# Calculated minimum direct gap and volume per atom of crystals of three elements

Using PBEsol in GPAW, we calculated the minimum direct gap and volume per atom of 12 crystals of three elements, and the results are collected in the table below.

```
crystal   structure  minimum direct gap (eV)  volume per atom (Å³)
CsAuSe         Cmcm                    1.877                 35.43
Zn3Te2S        C222                    1.061                 24.66
LuTlS2         R-3m                    2.254                 23.96
CsPb2Cl5     I4/mcm                    3.866                 29.56
ZrSnS4           Pc                    0.718                 20.44
GaSnF5         Immm                    3.764                 15.88
MgHg2Te3      I-4m2                    0.203                 34.11
HfSnO4         Pnc2                    3.017                 12.04
LiSbTe2        R-3m                    0.733                 27.29
Rb2HfCl6      Fm-3m                    3.978                 28.38
HfTiO4      P-42_1m                    2.458                 11.45
Ca3ReH7    P6_3/mmc                    1.333                 12.61
```

There is no obvious pattern linking the minimum direct gap to the volume per atom in this set. If the table is split in two, the 3 crystals that contain tin average 16.12 Å³ in volume per atom, while the remaining ones average 25.27 Å³.